# Crystals that contain gold: density, mean nearest-neighbour distance, formation energy and minimum optical phonon frequency

For this table I ran UPET with PET-MAD-S 1.6 on 15 crystals that contain gold and took their density, mean nearest-neighbour distance, formation energy and minimum optical phonon frequency from the output.

| crystal | structure | density (g/cm³) | mean nearest-neighbour distance (Å) | formation energy (eV/atom) | min. optical phonon at Γ (cm⁻¹) |
|---|---|---|---|---|---|
| Li3AuF4 | I4/mmm | 5.320 | 2.107 | −2.2903 | −169.4 |
| CsAu2Cl3 | Cmcm | 5.879 | 2.681 | −0.8679 | −38.2 |
| CaAuBi | half-Heusler | 8.919 | 2.999 | −0.8068 | 87.6 |
| ScZnAu | P6_3/mmc | 9.553 | 2.709 | −0.6784 | 60.7 |
| LiAuSe | P6_3/mmc | 7.721 | 2.727 | −0.5486 | −92.5 |
| ZrZn2AuPd4 | R-3m | 11.092 | 2.696 | −0.5273 | 40.9 |
| InAuS3 | C2/c | 6.114 | 2.414 | −0.3468 | 36.6 |
| AgAuCl2 | R-3m | 7.355 | 2.783 | −0.2537 | −85.1 |
| Zn2AgAu | Heusler | 11.624 | 2.724 | −0.1649 | 90.2 |
| InAuPd | half-Heusler | 11.151 | 2.725 | −0.1629 | 110.2 |
| CuAu3Sn4 | C2/m | 10.704 | 2.730 | −0.0909 | 38.7 |
| Rb2GaAuH6 | Fm-3m | 5.855 | 2.114 | −0.0537 | −892.3 |
| MgCdAuSn | F-43m | 8.840 | 3.022 | −0.0429 | 29.7 |
| Au2ICl | P3m1 | 7.666 | 2.532 | 0.0391 | −74.2 |
| Ag2AuSn | Heusler | 11.488 | 2.922 | 0.0606 | 72.5 |

Where the density is higher, the minimum optical phonon frequency is mostly higher as well. Compare LiAuSe with CsAu2Cl3. The density of LiAuSe is 7.721 g/cm³, that of CsAu2Cl3 5.879 g/cm³, but the minimum optical phonon frequency of LiAuSe, −92.5 cm⁻¹, is lower than that of CsAu2Cl3, −38.2 cm⁻¹. The minimum optical phonon frequency of CsAu2Cl3 is −38.2 cm⁻¹ and that of Rb2GaAuH6 is −892.3 cm⁻¹, even though their densities are nearly equal (5.879 g/cm³ and 5.855 g/cm³).

I should explain the minus signs in the phonon table. Each one marks an imaginary frequency, which means the structure would not stay in this form.